Computed degree of spin polarisation near the Fermi level, density of states near the Fermi level and net spin moment per atom for a set of crystals of three elements

The table lists 11 crystals of three elements with their degree of spin polarisation near the Fermi level, density of states near the Fermi level and net spin moment per atom, calculated with LDA in Quantum ESPRESSO. Prior to these calculations, all structures had been relaxed with rev-vdW-DF2.

```
crystal  structure  degree of spin polarisation (%)  DOS within 0.2 eV of the Fermi level (states/eV per atom)  net moment per atom (μB)
CoH2O2       P-3m1                              100                                                        0.9                     0.600
CrRuCl6         R3                               92                                                        0.8                     0.251
FeAgH4        Cmmm                               72                                                        0.5                     0.305
ReSnS4        P3m1                               57                                                        0.5                     0.130
Ga2FeS4      P-3m1                               47                                                        0.6                     0.538
FeClO         Pmmn                               47                                                        1.1                     1.307
MoSbF        P-6m2                               47                                                        0.8                     0.334
CrFeCl4         Cm                               43                                                        0.7                     1.313
CrFeBr4         Cm                               33                                                        0.9                     1.312
FeCuI4        P2/m                               30                                                        1.1                     0.750
CrFeI4          Cm                               19                                                        1.2                     1.306
```

The degree of spin polarisation near the Fermi level ranges from 19 % for CrFeI4 to 100 % for CoH2O2. Where the degree of spin polarisation near the Fermi level is higher, the net spin moment per atom is mostly smaller. CoH2O2 and ReSnS4 run against this. CoH2O2 has the higher degree of spin polarisation near the Fermi level (100 % against 57 %), but its net spin moment per atom, 0.600 μB, is larger than the 0.130 μB of ReSnS4. The 7 crystals that contain iron have a mean degree of spin polarisation near the Fermi level of 42 %, the others one of 74 %. A steady fall in the degree of spin polarisation near the Fermi level is found down the group in CrFeCl4 43 %, CrFeBr4 33 %, CrFeI4 19 %.